### Computed Fermi velocity, mean nearest-neighbour distance, minimum optical phonon frequency and maximum zone-centre phonon frequency without LO shift for crystals of space group P6/mmm

What we had here were 7 crystals of space group P6/mmm, and for each of them we calculated the Fermi velocity, mean nearest-neighbour distance, minimum optical phonon frequency and maximum zone-centre phonon frequency without LO shift with PBE, using CP2K.

| crystal | mean Fermi velocity (×10⁵ m/s) | mean nearest-neighbour distance (Å) | min. optical phonon at Γ (cm⁻¹) | max. phonon at Γ, no LO shift (cm⁻¹) |
|---|---|---|---|---|
| Mo | 4.088 | 2.56 | -204 | 194.0 |
| HfP2 | 7.503 | 2.55 | 75 | 271.1 |
| LaB2 | 5.453 | 2.25 | 275 | 594.7 |
| YB2 | 6.075 | 2.18 | 346 | 592.4 |
| LuSi2 | 7.004 | 2.58 | 133 | 404.4 |
| LaGa2 | 5.157 | 2.79 | -148 | 279.3 |
| Nb | 4.594 | 2.68 | -170 | 190.3 |

Crystals whose maximum zone-centre phonon frequency without LO shift was higher usually had a minimum optical phonon frequency that was higher as well, with some exceptions. Mo and Nb were among the cases that broke the trend. With 194.0 cm⁻¹, Mo had a maximum zone-centre phonon frequency without LO shift that was higher than the 190.3 cm⁻¹ of Nb, and still its minimum optical phonon frequency of -204 cm⁻¹ was lower than the -170 cm⁻¹ of Nb. Of all the crystals, YB2 had the highest minimum optical phonon frequency, 346 cm⁻¹, and Mo had the lowest minimum optical phonon frequency, -204 cm⁻¹.

In the table we put up, a negative frequency stood for an imaginary one, and that meant the structure was not stable in this form.